Listed below are 11 films that contain hafnium with their density of states near the Fermi level, work function and surface energy, all calculated with PBE in VASP.

```
crystal,crystal structure,film,DOS within 0.2 eV of the Fermi level (states/eV per atom),work function (eV),surface energy (J/m²)
ZrHfN2(010),C2/m,7.9 Å,0.58,3.868,2.46
Zr2Hf2N3(11-20),R3m,8.0 Å,0.54,3.361,2.24
ZrHfN(010),Cmmm,3.8 Å,0.91,3.550,2.03
ZrHfSi2(010),P2_1/m,5.7 Å,0.40,3.759,1.79
HfSi2(001),Cmcm,3.7 Å,0.62,4.278,1.59
ZrHfZn2(110),P4mm,8.7 Å,0.88,3.810,1.45
Zr2HfCN2(110),I4mm,9.2 Å,0.20,2.564,1.40
LiHfGa(11-20),P-6m2,8.8 Å,1.10,3.980,1.39
ZrHf2CN2(001),I4/mmm,20.8 Å,0.24,2.474,1.27
HfWO4(100),Pmn2_1,9.1 Å,0.26,2.874,1.01
HfCdAu2Sn2(11-20),R3m,9.2 Å,0.57,4.360,0.90
```

In general, a higher density of states near the Fermi level goes with a larger work function in this table. ZrHfN(010) and HfCdAu2Sn2(11-20) run against this tendency: ZrHfN(010) has the higher density of states near the Fermi level of the two (0.91 states/eV per atom against 0.57 states/eV per atom), yet its work function is smaller (3.550 eV against 4.360 eV).